This table covers 6 crystals that contain sulfur. For each crystal it gives the bulk modulus, Poisson's ratio and mean nearest-neighbour distance. The values come from calculations with vdW-DF-C09, run in SIESTA 5.4.2.

```
crystal  structure  bulk modulus (GPa)  Poisson's ratio  mean nearest-neighbour distance (Å)
MoS2          R-3m               61.64            0.176                                 2.43
WMo3S8        Pmm2               65.98            0.199                                 2.41
ZrS2     CdI2 type               44.46            0.213                                 2.56
SnS2     CdI2 type               41.28            0.238                                 2.61
WS2O        P4/mmm              139.27            0.302                                 2.12
WS3      ReO3 type              105.21            0.317                                 2.33
```

The order by bulk modulus is the exact reverse of the order by mean nearest-neighbour distance.